In this exercise we look at 9 crystals of three elements. Their net spin moment per atom and mean nearest-neighbour distance were calculated with r2SCAN+D3(BJ)-ATM, using the unnamed code, and are listed in the table. The mean atomic mass is not a result of the calculations. It follows directly from the formula.

| crystal | structure | net moment per atom (μB) | mean nearest-neighbour distance (Å) | mean atomic mass (u) |
|---|---|---|---|---|
| VPO4 | Cmcm | 0.3 | 1.600 | 24.3 |
| Ir3WO8 | Immm | 0.1 | 1.959 | 74.0 |
| GaCuO2 | P3m1 | 0.0 | 1.888 | 41.3 |
| Mg4VO5 | I4/m | 0.3 | 2.082 | 22.8 |
| DyZnTl | P6_3/mmc | 1.7 | 2.873 | 144.1 |
| NaNdS2 | R-3m | 0.8 | 2.849 | 57.8 |
| GdZnTl | P6_3/mmc | 2.5 | 2.889 | 142.3 |
| Ti3WO8 | Immm | 0.2 | 1.958 | 38.0 |
| MgTiPt2 | P4/mmm | 0.2 | 2.737 | 115.6 |

A larger net spin moment per atom mostly goes with a larger mean nearest-neighbour distance in this table. The tendency does not hold for VPO4 and Ir3WO8: VPO4 has the larger net spin moment per atom, 0.3 μB against 0.1 μB, but a smaller mean nearest-neighbour distance, 1.600 Å against 1.959 Å. A mean net spin moment per atom of 0.2 μB is found for the 5 crystals that contain oxygen, and one of 1.3 μB for the others. Of all the crystals listed, GdZnTl has the largest net spin moment per atom (2.5 μB) and GaCuO2 the smallest (0.0 μB).